# Maximum atomic spin moment, work function and density of states near the Fermi level of films that contain aluminium

The table lists the maximum atomic spin moment, work function and density of states near the Fermi level of 8 films that contain aluminium, as calculated with PBEsol in SIESTA 5.4.2. The crystal structures had previously been relaxed with PBE.

| crystal | crystal structure | film | max. spin moment of an atom (μB) | work function (eV) | DOS within 0.2 eV of the Fermi level (states/eV per atom) |
|---|---|---|---|---|---|
| Al2CoPtRu2(110) | P4mm | 8.2 Å | 1.29 | 4.75 | 1.0 |
| Al2CoNi(110) | P4/mmm | 8.2 Å | 0.30 | 4.73 | 0.6 |
| AlFeCo2(110) | P4/mmm | 6.1 Å | 2.92 | 4.66 | 0.8 |
| Al6Co5Ni5Cu4(110) | – | 10 Å, Cu at the surface | 1.20 | 4.66 | 0.8 |
| AlCo2Ni2Pt(001) | – | 13 Å, Al at the surface | 1.73 | 4.63 | 1.2 |
| AlFe(110) | CsCl type | 8.1 Å | 2.18 | 4.46 | 1.0 |
| AlFe6AsN2(100) | I-42m | 5.2 Å | 2.14 | 4.18 | 1.0 |
| Mn2ZnAl(110) | P4/mmm | 3.9 Å | 3.63 | 4.12 | 0.9 |

A general tendency is observed for the work function to fall as the maximum atomic spin moment rises. One departure is seen for AlFeCo2(110), whose maximum atomic spin moment of 2.92 μB is larger than the 2.14 μB of AlFe6AsN2(100), while its work function of 4.66 eV is larger than the 4.18 eV of AlFe6AsN2(100).

A mean maximum atomic spin moment of 1.08 μB is found for the 3 crystals that contain nickel. The others average 2.43 μB. With 3.63 μB, the maximum atomic spin moment of Mn2ZnAl(110) is the largest in the table. That of Al2CoNi(110), 0.30 μB, is the smallest.